Basal-plane Drude plasma energy and Fermi velocity of crystals of space group I4/mmm

The table below lists the basal-plane Drude plasma energy and Fermi velocity of 16 crystals of space group I4/mmm, calculated with PBEsol in VASP 6.6.1.

| crystal | basal-plane Drude plasma energy (eV) | mean Fermi velocity (×10⁵ m/s) |
|---|---|---|
| Ag3Sn | 7.27 | 9.351 |
| Ni2Pd | 6.73 | 2.620 |
| NiMo2 | 3.65 | 2.002 |
| NiCu2Pt | 6.20 | 3.179 |
| LaC2 | 5.41 | 7.453 |
| NbGa3 | 2.22 | 3.508 |
| AuPd3 | 5.53 | 2.516 |
| Pt3Re | 6.64 | 5.204 |
| Cu3Si | 7.45 | 8.928 |
| Ag3Au | 8.33 | 12.908 |
| Ag3Pd | 7.14 | 9.853 |
| TiTaAl2 | 4.90 | 4.285 |
| TiW2 | 7.15 | 4.464 |
| Zr3In | 4.30 | 3.121 |
| Hf2Pd | 4.82 | 4.842 |
| RbO2 | 1.54 | 1.084 |

Crystals with a higher basal-plane Drude plasma energy tend to have a higher Fermi velocity as well, though the trend is not strict. Compare Ni2Pd with Hf2Pd. The former has the higher basal-plane Drude plasma energy, 6.73 eV against 4.82 eV, but its Fermi velocity is lower, 2.620 ×10⁵ m/s against 4.842 ×10⁵ m/s. AuPd3 and NbGa3 likewise run against the tendency, since AuPd3 combines the higher basal-plane Drude plasma energy of the two, 5.53 eV versus 2.22 eV, with a Fermi velocity of 2.516 ×10⁵ m/s that is lower than the 3.508 ×10⁵ m/s found for NbGa3. The highest basal-plane Drude plasma energy in the set belongs to Ag3Au (8.33 eV), and the lowest belongs to RbO2 (1.54 eV). Although Ag3Sn and TiW2 are almost equal in basal-plane Drude plasma energy (7.27 eV and 7.15 eV), they differ markedly in Fermi velocity (9.351 ×10⁵ m/s and 4.464 ×10⁵ m/s).